## Maximum atomic spin moments computed for crystals that contain antimony

We calculated the maximum atomic spin moments of 15 crystals that contain antimony with PBE, using FLEUR. The results are listed below. Structure relaxation was done separately, with PBEsol, before these runs. Unlike the other columns, the mean atomic mass is fixed by the formula alone.

```
crystal                max. spin moment of an atom (μB)  mean atomic mass (u)
GdSb (rock salt)                                   6.95                 139.5
ErNiSb (half-Heusler)                              2.60                 115.9
EuSiSb2 (P3m1)                                     6.91                 105.9
Na2NdBiSb (P4/nmm)                                 3.54                 104.2
MnSb (Cmcm)                                        2.61                  88.3
Mn2CuAgSb2 (P-4m2)                                 3.56                  87.5
InFe2Sb (P-6m2)                                    2.12                  87.1
BaMnSbF (P4/nmm)                                   3.43                  83.3
CeMnSbO (P4/nmm)                                   2.22                  83.2
CaMn2Sb2 (P-3m1)                                   3.67                  78.7
Mn3Sb (Cu3Au type)                                 1.99                  71.6
Ba2NdSbO6 (R-3)                                    2.97                  63.7
AlFe3Ni3Sb (Amm2)                                  2.03                  61.5
Na2Mn2SbAs (P4mm)                                  2.17                  58.8
LiNi3AgSbO8 (R3m)                                  0.81                  38.6
```

The maximum atomic spin moment ranges from 0.81 μB for LiNi3AgSbO8 to 6.95 μB for GdSb. Crystals with a higher mean atomic mass mostly have a larger maximum atomic spin moment as well. The tendency does not hold for ErNiSb and CaMn2Sb2. Although ErNiSb has a higher mean atomic mass (115.9 u against 78.7 u), its maximum atomic spin moment of 2.60 μB is smaller than the 3.67 μB of CaMn2Sb2. The same happens with InFe2Sb and Ba2NdSbO6: InFe2Sb has the higher mean atomic mass, 87.1 u versus 63.7 u, while its maximum atomic spin moment, 2.12 μB, is smaller than that of Ba2NdSbO6, 2.97 μB.